Table of shear modulus, density and elastic constant C12 for crystals of space group Fm-3m

For 10 crystals of space group Fm-3m, we calculated the shear modulus, density and elastic constant C12 with SevenNet-0, using SevenNet. The results are collected in the table below.

| crystal | shear modulus (GPa) | density (g/cm³) | C12 (GPa) |
|---|---|---|---|
| Li3Bi | 8 | 5.1 | 27 |
| K2NiAgF6 | 14 | 3.9 | 54 |
| Li3Sb | 15 | 3.4 | 35 |
| Li3As | 20 | 2.8 | 41 |
| Li3P | 22 | 1.6 | 34 |
| Sr2CuTeO6 | 35 | 5.9 | 100 |
| TiRuPb2O6 | 40 | 8.7 | 129 |
| Ca6TiO8 | 62 | 3.2 | 63 |
| ScPb2SbO6 | 74 | 8.2 | 91 |
| La2AlFeO6 | 86 | 6.5 | 112 |

The shear modulus ranges from 8 GPa for Li3Bi to 86 GPa for La2AlFeO6. As a rule, though not a strict one, the elastic constant C12 increases along with the shear modulus.

Li3P and K2NiAgF6 run against this pattern. Li3P has the higher shear modulus (22 GPa vs. 14 GPa), and still its elastic constant C12, 34 GPa, is lower than the 54 GPa found for K2NiAgF6. The tendency also fails for Ca6TiO8 compared with Sr2CuTeO6. The shear modulus of Ca6TiO8 is higher (62 GPa against 35 GPa), and yet its elastic constant C12 is lower than that of Sr2CuTeO6 (63 GPa against 100 GPa).

These results say nothing about whether every crystal here can be made. Some are known only from calculations.